Here you will find calculated values of the transverse speed of sound, elastic constant C12 and volume per atom for 16 crystals of space group P3m1. The calculations were done with PET-OMat-S in UPET 0.3.1.

| crystal | transverse speed of sound (km/s) | C12 (GPa) | volume per atom (Å³) |
|---|---|---|---|
| Al3GaIn2Sb6 | 2.21 | 32.12 | 32.250 |
| Hg6TeSeS4 | 1.40 | 35.53 | 29.186 |
| Zn5HgTe4Se2 | 1.87 | 33.45 | 28.746 |
| Mg2ZnCdSe4 | 2.03 | 37.10 | 26.853 |
| Zn2Cd4Se3S3 | 1.95 | 40.08 | 25.919 |
| GaIn5P6 | 2.70 | 42.04 | 25.524 |
| AlInAsP | 2.81 | 43.12 | 24.923 |
| Ga3AsPN | 2.93 | 54.07 | 18.619 |
| Sn2PbC3 | 3.14 | 54.15 | 17.240 |
| Al2RhIr | 2.31 | 90.40 | 14.726 |
| ZnSnN2 | 3.16 | 92.99 | 14.050 |
| TiAl2W3C2 | 3.11 | 91.91 | 13.494 |
| Hf3Nb3CN5 | 3.51 | 161.18 | 11.476 |
| ZrNb3C2N2 | 4.18 | 150.71 | 11.448 |
| Hf4TiNbN6 | 3.44 | 157.34 | 11.242 |
| TaNbVC3 | 4.41 | 168.77 | 10.590 |

The transverse speed of sound and the elastic constant C12 tend to go together in this table: a higher transverse speed of sound usually comes with a higher elastic constant C12. Compare Al3GaIn2Sb6 with Hg6TeSeS4. Although Al3GaIn2Sb6 has the higher transverse speed of sound (2.21 km/s, against 1.40 km/s for Hg6TeSeS4), its elastic constant C12 of 32.12 GPa is lower than the 35.53 GPa of Hg6TeSeS4. The mean transverse speed of sound is 3.88 km/s for the 4 crystals that contain niobium and 2.47 km/s for all the others.